## Results on band gap, effective hole mass and effective electron mass for crystals of three elements

For 8 crystals of three elements, band gap, effective hole mass and effective electron mass were calculated with VASP 6.6.1 at the vdW-DF-cx level, and the results are collected below. Relaxation of the structures had been done with PBE before this step.

| crystal | structure | band gap (eV) | hole mass (mₑ) | electron mass (mₑ) |
|---|---|---|---|---|
| Zn3Te2Se | Cmc2_1 | 0.88 | 0.2 | 0.1 |
| Zn4BeTe5 | I-4m2 | 1.35 | 0.2 | 0.1 |
| Zn4BeS5 | I-4m2 | 2.35 | 0.4 | 0.2 |
| HfSiC2 | P6_3mc | 1.02 | 0.4 | 0.3 |
| Mg2Zn3O5 | R3m | 1.31 | 0.8 | 0.2 |
| MgZnO2 | Cm | 1.89 | 0.9 | 0.3 |
| MgGeO2 | C2/m | 2.42 | 1.5 | 0.8 |
| K4NaCl5 | C2/m | 5.12 | 1.8 | 0.4 |

- The 5 crystals that contain zinc have a mean effective electron mass of 0.2 mₑ, and the others one of 0.5 mₑ.
- As a rule, a larger effective electron mass goes along with a larger effective hole mass in this table.
- Against this trend, HfSiC2 has a larger effective electron mass than Mg2Zn3O5 (0.3 mₑ and 0.2 mₑ), but its effective hole mass of 0.4 mₑ is smaller than the 0.8 mₑ of Mg2Zn3O5.